Calculations with r2SCAN in VASP 6.6.1 gave the Fermi velocity, formation energy and density of states near the Fermi level of 10 crystals of space group Pmm2 shown in the table.

\begin{tabular}{lrrr}
\hline
crystal & mean Fermi velocity (×10⁵ m/s) & formation energy (eV/atom) & DOS within 0.2 eV of the Fermi level (states/eV per atom) \\
\hline
AgPtW2 & 4.65 & 0.265 & 0.46 \\
CoRu3 & 3.98 & 0.128 & 0.96 \\
ZrHf2Nb & 3.32 & 0.109 & 1.06 \\
In2CuAg & 9.57 & 0.105 & 0.29 \\
Mo2SiC & 4.04 & -0.011 & 0.47 \\
ZnCuAgPt & 9.15 & -0.135 & 0.28 \\
AlGaSbN & 8.01 & -0.218 & 0.29 \\
MgCuPI & 3.29 & -0.374 & 0.47 \\
TiVSi2 & 4.87 & -0.409 & 0.55 \\
TaNbCN & 3.76 & -0.850 & 0.52 \\
\hline
\end{tabular}

In most cases, the higher the Fermi velocity, the lower the density of states near the Fermi level. The tendency does not hold for CoRu3 compared with MgCuPI. Although CoRu3 has the higher Fermi velocity (3.98 ×10⁵ m/s, against 3.29 ×10⁵ m/s for MgCuPI), its density of states near the Fermi level of 0.96 states/eV per atom is higher than the 0.47 states/eV per atom of MgCuPI. With Fermi velocity values of 3.98 ×10⁵ m/s and 4.04 ×10⁵ m/s, CoRu3 and Mo2SiC are close in Fermi velocity. Their density of states near the Fermi level differs clearly: 0.96 states/eV per atom against 0.47 states/eV per atom.